# Calculated work function and density of states near the Fermi level for films with (110) faces

Here are 12 films with (110) faces with their work function and density of states near the Fermi level. Every value comes from a PBEsol calculation in GPAW 26.7.0.

| crystal | crystal structure | film | work function (eV) | DOS within 0.2 eV of the Fermi level (states/eV per atom) |
|---|---|---|---|---|
| Ca2CdHg(110) | – | 10 Å, Cd at the surface | 3.3 | 0.8 |
| AlGaNi2(110) | – | 8 Å, Ga at the surface | 4.8 | 0.5 |
| MnZn(110) | CsCl type | 6.2 Å | 4.8 | 0.9 |
| CsBa2(110) | – | 8 Å, Ba at the surface | 2.5 | 1.9 |
| NaBi(110) | P4/mmm | 12.0 Å | 3.6 | 0.5 |
| Nb(110) | bcc | 9.3 Å | 4.6 | 1.3 |
| CaAlPd2(110) | – | 9 Å, Ca at the surface | 2.8 | 0.5 |
| ZnCu(110) | CsCl type | 6.2 Å | 4.7 | 0.4 |
| Li2ZnGe(110) | F-43m | 6.5 Å | 4.0 | 0.3 |
| LaLuSe2(110) | – | 8 Å, Lu at the surface | 3.4 | 0.7 |
| Re2W5(110) | C2/m | 8.6 Å | 4.8 | 0.9 |
| WSi2(110) | I4/mmm | 9.1 Å | 4.4 | 0.5 |

CsBa2(110) has the highest density of states near the Fermi level in the table, 1.9 states/eV per atom, while Li2ZnGe(110) has the lowest, 0.3 states/eV per atom. There is no clear pattern between work function and density of states near the Fermi level across these crystals.